The table below lists the volume per atom and elastic constant C33 of 13 crystals of space group P4/mmm, calculated with PBEsol in GPAW 26.7.0.

```
crystal    volume per atom (Å³)  C33 (GPa)
CsGeI2Br                 37.814         54
CsSnBrCl2                35.219         56
HgCdTe2                  26.930        101
LuIn2Ge                  21.459        102
ScAlAs2                  19.286        170
BaAlS2F                  18.719        134
TaMo7                    15.574        468
CoNiSn2                  15.150        184
Ti3Pd5                   15.065        297
TiTaRu2                  14.786        321
BaSrZr2O6                14.315        326
Sr2TiPbO6                13.373        287
Al2NiRu                  12.579        334
```

- There is a general tendency for the volume per atom to be smaller when the elastic constant C33 is higher.
- Against this tendency, the volume per atom of TaMo7 is larger than that of Sr2TiPbO6, 15.574 Å³ as opposed to 13.373 Å³, even though TaMo7 has the higher elastic constant C33 of the two (468 GPa as opposed to 287 GPa).
- Values of the volume per atom extend from 37.814 Å³ in the case of CsGeI2Br to 12.579 Å³ in the case of Al2NiRu.

Whether every one of these crystals can actually be made is not settled by such calculations. Some are known only on paper.